## Table of minimum direct gaps for crystals of space group R-3

Below are the minimum direct gaps of 13 crystals of space group R-3. These were computed, not measured. We used PBE as run in CP2K. The geometries came from an earlier relaxation with PBEsol. The mean atomic mass in the table followed directly from each formula.

```json
[
  {"crystal": "CaMgC2O6", "minimum direct gap (eV)": 5.51, "mean atomic mass (u)": 18.4},
  {"crystal": "Li8ZrO6", "minimum direct gap (eV)": 5.32, "mean atomic mass (u)": 16.2},
  {"crystal": "ScInB2O6", "minimum direct gap (eV)": 4.43, "mean atomic mass (u)": 27.7},
  {"crystal": "MgGeO3", "minimum direct gap (eV)": 4.00, "mean atomic mass (u)": 29.0},
  {"crystal": "MgTiO3", "minimum direct gap (eV)": 3.64, "mean atomic mass (u)": 24.0},
  {"crystal": "Y2TeO6", "minimum direct gap (eV)": 3.08, "mean atomic mass (u)": 44.6},
  {"crystal": "TaHO3", "minimum direct gap (eV)": 3.07, "mean atomic mass (u)": 46.0},
  {"crystal": "CaPdF6", "minimum direct gap (eV)": 2.24, "mean atomic mass (u)": 32.6},
  {"crystal": "Li2NbBiO6", "minimum direct gap (eV)": 1.84, "mean atomic mass (u)": 41.2},
  {"crystal": "Li2TaVO6", "minimum direct gap (eV)": 1.65, "mean atomic mass (u)": 34.2},
  {"crystal": "MnGeO3", "minimum direct gap (eV)": 1.23, "mean atomic mass (u)": 35.1},
  {"crystal": "CrIn6O12", "minimum direct gap (eV)": 0.99, "mean atomic mass (u)": 49.1},
  {"crystal": "AgSbS2", "minimum direct gap (eV)": 0.77, "mean atomic mass (u)": 73.4}
]
```

Mean atomic mass and minimum direct gap tended to move in opposite directions. A higher mean atomic mass usually came with a smaller minimum direct gap. The tendency failed for Y2TeO6 and Li2TaVO6. Y2TeO6 had a higher mean atomic mass (44.6 u against 34.2 u). But its minimum direct gap of 3.08 eV was larger than the 1.65 eV of Li2TaVO6. The 3 crystals that contain magnesium had a mean minimum direct gap of 4.38 eV. The others averaged 2.46 eV. The minimum direct gap was largest for CaMgC2O6 (5.51 eV) and smallest for AgSbS2 (0.77 eV).